# Exercise: density and volume per atom for a set of crystals of four elements

Consider the following 8 crystals of four elements. Their density and volume per atom were calculated using VASP at the LDA level, and the results are given in the table. The mean atomic mass listed here is fixed by the formula and is not part of the computed data.

| crystal | structure | mean atomic mass (u) | density (g/cm³) | volume per atom (Å³) |
|---|---|---|---|---|
| LaGdB8C4 | I4/mmm | 31 | 5.69 | 8.971 |
| BaCaLi2H6 | Fm-3m | 20 | 3.15 | 10.404 |
| VMn2AuO4 | Pmmm | 53 | 8.10 | 10.810 |
| Ti2NbWO8 | Cm | 42 | 5.75 | 12.044 |
| V4WMoO16 | C2 | 34 | 4.52 | 12.348 |
| Zr2Ru3MoSi3 | Amm2 | 74 | 8.33 | 14.750 |
| Al3GaSbAs3 | Cm | 62 | 4.34 | 23.804 |
| AlGaIn2As4 | R3m | 78 | 5.23 | 24.853 |

Crystals with a higher mean atomic mass tend, on the whole, to have a larger volume per atom as well. Compare VMn2AuO4 with V4WMoO16. The mean atomic mass of VMn2AuO4 is higher (53 u against 34 u), while its volume per atom is smaller (10.810 Å³ against 12.348 Å³). Looking down the volume per atom column, the values run from 8.971 Å³ for LaGdB8C4 up to 24.853 Å³ for AlGaIn2As4.